### Results for crystals that contain indium: Debye temperature, Poisson's ratio, elastic constant C13 and formation energy

This table collects calculated Debye temperature, Poisson's ratio, elastic constant C13 and formation energy for 12 crystals that contain indium, obtained with PET-MAD-S 1.6 in UPET.

```
crystal     structure  elastic Debye temperature (K)  Poisson's ratio  C13 (GPa)  formation energy (eV/atom)
GaInN2          P-4m2                            479           0.2926        131                     -0.3436
Sc2Ga2InN5       R-3m                            624           0.2838        100                     -0.9336
ScInN2          P-3m1                            636           0.2332         95                     -1.0814
InAuPtSn         P3m1                            181           0.3619         58                     -0.4240
InAg5             R32                            210           0.3445         50                     -0.0165
InCuSn         I4/mmm                            188           0.3620         43                      0.0699
GaIn2B3Sb6       P3m1                            258           0.2794         42                      0.2907
In3Sb2P         I-4m2                            219           0.2937         39                     -0.2395
Mg4Al3In         R-3m                            369           0.2707         33                      0.0165
GaIn2As3         P3m1                            255           0.2851         32                     -0.3767
InAs         wurtzite                            240           0.2944         31                     -0.3743
Ga2InAs3         P3m1                            285           0.2599         30                     -0.3967
```

- The Poisson's ratio ranges from 0.2332 for ScInN2 to 0.3620 for InCuSn.
- Crystals with a higher Poisson's ratio mostly have a lower Debye temperature, though not without exception.
- Against this tendency, GaInN2 combines a higher Poisson's ratio than GaIn2B3Sb6 (0.2926 against 0.2794) with a Debye temperature that is higher (479 K against 258 K).
- The 3 crystals that contain nitrogen have a mean Poisson's ratio of 0.2699, the others a mean of 0.3057.